We consider 18 crystals that contain carbon. Their Fermi velocity and density of states near the Fermi level, given in the table, are results of PBEsol calculations carried out in FLEUR. The structures on which these results rest had been relaxed with r2SCAN beforehand. The mean atomic mass requires no calculation of the kind described above, since it is fixed by the formula.

```
crystal,structure,mean atomic mass (u),mean Fermi velocity (×10⁵ m/s),DOS within 0.2 eV of the Fermi level (states/eV per atom)
Ta2C,CdI2 type,124.6,4.5,0.246
GaMo2C,R3m,68.4,4.5,0.532
Nb2GaC,R-3m,66.9,4.8,0.449
TaVC2,R-3m,64.0,4.9,0.413
HfTiCN,P4/mmm,63.1,6.8,0.289
TaSiC2,Pmm2,58.3,3.9,0.348
Ru2BC,R-3m,56.2,4.4,0.486
Mo2BC,R-3m,53.7,4.0,0.376
V2GaC,R-3m,45.9,3.2,0.619
ZrTiCN,R3m,41.3,6.5,0.311
ZrTiCN,P4/mmm,41.3,6.1,0.330
TiNbC2,R-3m,41.2,6.1,0.320
V2C,CdI2 type,38.0,2.2,0.515
MoSiC2,R3m,37.0,3.1,0.386
Ti2AlC,R-3m,33.7,3.9,0.377
TiCrC2,R-3m,31.0,2.8,0.502
GaBC,P-6m2,30.8,7.6,0.266
Ti2CN,Pmm2,30.4,2.3,0.751
```

A general tendency may be observed here: the higher the Fermi velocity, the lower, as a rule, the density of states near the Fermi level. One exception is GaMo2C. Its Fermi velocity of 4.5 ×10⁵ m/s exceeds the 3.1 ×10⁵ m/s of MoSiC2, while its density of states near the Fermi level, at 0.532 states/eV per atom, is higher than that of MoSiC2, at 0.386 states/eV per atom. Nb2GaC and TaSiC2 provide another counterexample. With 4.8 ×10⁵ m/s against 3.9 ×10⁵ m/s, Nb2GaC has the higher Fermi velocity of the two, but its density of states near the Fermi level, 0.449 states/eV per atom, is higher than the value of 0.348 states/eV per atom for TaSiC2. If we separate the 3 crystals that contain vanadium from the rest, we find a mean density of states near the Fermi level of 0.516 states/eV per atom for them and of 0.398 states/eV per atom for the others. The highest density of states near the Fermi level in the table belongs to Ti2CN (0.751 states/eV per atom), the lowest to Ta2C (0.246 states/eV per atom).